We calculated the volume per atom and net spin moment per atom of 12 crystals of three elements with PBEsol, using VASP, and collected the results in the table.

```
crystal    structure  volume per atom (Å³)  net moment per atom (μB)
EuZnSn          Immm                  23.8                      2.35
Cr2BiSb3          Pm                  22.0                      0.67
Y3Ni13B2      P6/mmm                  12.3                      0.05
Cd5CoO6         P3m1                  15.4                      0.26
MnCoPd2         Pmmm                  13.2                      0.00
Mn5FeSn2        Amm2                  13.2                      1.21
NbMnSi         P-62m                  13.4                      0.21
TmInAu2      Heusler                  20.3                      0.35
Co3Ni2Cu3       Pmm2                  10.7                      0.71
Co3Au3Ru2       P4mm                  13.8                      0.91
Zr4Cr3N7        C2/m                  10.6                      0.51
Mg3Co8Pd       P-4m2                  12.5                      1.00
```

The net spin moment per atom does not follow the volume per atom in any clear way here.